## Results for crystals that contain molybdenum: volume per atom and density of states near the Fermi level

For this sheet I ran LDA calculations in SIESTA on 11 crystals that contain molybdenum. The table gives the resulting volume per atom and density of states near the Fermi level. I did not calculate the mean atomic mass. It is fixed by the chemical formula alone.

<table>
<tr><th>crystal</th><th>structure</th><th>volume per atom (Å³)</th><th>mean atomic mass (u)</th><th>DOS within 0.2 eV of the Fermi level (states/eV per atom)</th></tr>
<tr><td>VMoN2</td><td>P-3m1</td><td>9.010</td><td>43.7</td><td>0.5</td></tr>
<tr><td>TiMo3N4</td><td>R-3m</td><td>9.604</td><td>49.0</td><td>0.5</td></tr>
<tr><td>Ru2MoSi6</td><td>I4/mmm</td><td>12.933</td><td>51.8</td><td>0.5</td></tr>
<tr><td>Mo4N3</td><td>I4/mmm</td><td>10.672</td><td>60.8</td><td>0.9</td></tr>
<tr><td>Mo6BC3</td><td>Amm2</td><td>10.791</td><td>62.3</td><td>0.6</td></tr>
<tr><td>WMo3N4</td><td>P-6m2</td><td>9.750</td><td>66.0</td><td>0.4</td></tr>
<tr><td>TiCoMo</td><td>Ima2</td><td>13.395</td><td>67.6</td><td>1.0</td></tr>
<tr><td>TaCo3Ru3Mo</td><td>P-4m2</td><td>12.519</td><td>94.6</td><td>0.9</td></tr>
<tr><td>Ru5Mo</td><td>P-6m2</td><td>13.485</td><td>100.2</td><td>0.9</td></tr>
<tr><td>TiTaMo4</td><td>P2/m</td><td>15.396</td><td>102.1</td><td>0.7</td></tr>
<tr><td>WMoGe2</td><td>P2_1</td><td>14.948</td><td>106.3</td><td>0.7</td></tr>
</table>

In this table TiTaMo4 has the largest volume per atom, 15.396 Å³, and VMoN2 the smallest, 9.010 Å³. In most cases, the crystal with the higher mean atomic mass also has the larger volume per atom. One counterexample is WMo3N4 compared with Ru2MoSi6. Its mean atomic mass is higher (66.0 u versus 51.8 u), while its volume per atom is smaller (9.750 Å³ versus 12.933 Å³). I average the volume per atom separately: 9.759 Å³ for the 4 crystals that contain nitrogen, and 13.352 Å³ for the rest.

LDA usually gives volumes slightly smaller than measured, and so densities slightly too high.